## Calculated distance to the site's neighbours, maximum gap near the Fermi level and change in volume per atom of point defects in crystals that contain carbon

This entry collects calculated values of the distance to the site's neighbours, maximum gap near the Fermi level and change in volume per atom for 13 point defects in crystals that contain carbon. All calculations were carried out in the unnamed plane-wave code at the r2SCAN level.

```
crystal    crystal structure                                                             defect  mean distance to neighbours (Å)  max. gap near the Fermi level (eV)  change in volume (%)
Si4GeC5                  R3m                                         Bi-doped, cell of 40 atoms                            2.162                                1.77                 3.368
LaCO                    C2/m                                          P-doped, cell of 24 atoms                            1.619                                1.57                 2.474
Si7SnC8                F-43m                                                           3.12% As                            2.251                                1.44                 2.153
Si4GeSnC4                I-4                                         Bi-doped, cell of 40 atoms                            2.486                                0.97                 1.752
Al2CS                    R3m                                          P-doped, cell of 64 atoms                            2.326                                1.15                 1.335
Al6C3N2                 R-3m                                         Sn-doped, cell of 44 atoms                            2.115                                0.34                 1.325
KCaCO3F                P-6m2                                         Rb-doped, cell of 28 atoms                            2.885                                4.98                 1.193
GeC                     P3m1                                          B-doped, cell of 40 atoms                            2.008                                1.81                 0.865
CsCuC2              P4_2/mmc                                          P-doped, cell of 32 atoms                            1.626                                1.19                 0.803
LiC                     Immm  Mg-doped, −1% biaxial strain in the (001) plane, cell of 64 atoms                            2.337                                3.56                 0.563
C                    diamond                                                            1.85% N                            1.598                                3.35                 0.356
SiC                   P6_3mc                                         Fe-doped, cell of 48 atoms                            1.901                                0.85                 0.166
Si7GeC8                  R3m                                                            12.5% N                            1.917                                1.10                -0.664
```

For this set of crystals, knowing the maximum gap near the Fermi level gives little indication of the distance to the site's neighbours. The largest maximum gap near the Fermi level in the table belongs to Rb-doped KCaCO3F (4.98 eV), the smallest to Sn-doped Al6C3N2 (0.34 eV).